I ran LDA calculations in GPAW for 19 films with (11-20) faces. The table gives their minimum direct gap and electron affinity. The crystal structures had been relaxed beforehand with PBEsol, a different method from the one used here.

| crystal | crystal structure | film | minimum direct gap (eV) | electron affinity (eV) |
|---|---|---|---|---|
| Ga3SbAsP(11-20) | P3m1 | 4.1 Å | 1.6 | 4.02 |
| Ca2HN(11-20) | P-3m1 | 10.4 Å | 1.1 | 1.83 |
| CdGeAsP(11-20) | R3m | 8.2 Å | 0.6 | 4.79 |
| Ga2AsP(11-20) | P3m1 | 3.9 Å | 1.9 | 3.89 |
| AlAuTe2(11-20) | P3m1 | 4.4 Å | 2.1 | 3.55 |
| Ga2SbP(11-20) | P3m1 | 8.1 Å | 1.3 | 4.16 |
| MgCdTe2(11-20) | P3m1 | 9.1 Å | 2.0 | 3.87 |
| In2PN(11-20) | R3m | 7.6 Å | 0.7 | 4.70 |
| GaInSbP(11-20) | P3m1 | 4.2 Å | 1.4 | 3.95 |
| Ga2SbAs(11-20) | R3m | 8.3 Å | 0.9 | 4.22 |
| AlGaSbP(11-20) | P3m1 | 8.2 Å | 1.2 | 4.10 |
| ZnCdSe2(11-20) | P3m1 | 8.3 Å | 1.7 | 4.36 |
| Al2GaAs2P(11-20) | P3m1 | 5.9 Å | 0.4 | 5.27 |
| Al2SbAs(11-20) | P3m1 | 8.4 Å | 1.3 | 4.08 |
| Zn2TeSe(11-20) | P3m1 | 8.3 Å | 1.9 | 3.82 |
| MgZnSe2(11-20) | P3m1 | 6.1 Å | 2.4 | 3.81 |
| NaInSe2(11-20) | R-3m | 5.9 Å | 0.7 | 4.07 |
| GaAlSb2(11-20) | R3m | 4.3 Å | 1.4 | 3.80 |
| VInC2(11-20) | R3m | 10.2 Å | 0.5 | 4.21 |

The electron affinity of Al2GaAs2P(11-20) is the largest here, 5.27 eV. The electron affinity of Ca2HN(11-20) is the smallest, 1.83 eV. Crystals with a larger minimum direct gap mostly have a smaller electron affinity. It is a tendency, not a strict rule. Compare ZnCdSe2(11-20) with Ca2HN(11-20). ZnCdSe2(11-20) has the larger minimum direct gap of the two, 1.7 eV against 1.1 eV. Its electron affinity is still larger, 4.36 eV against 1.83 eV.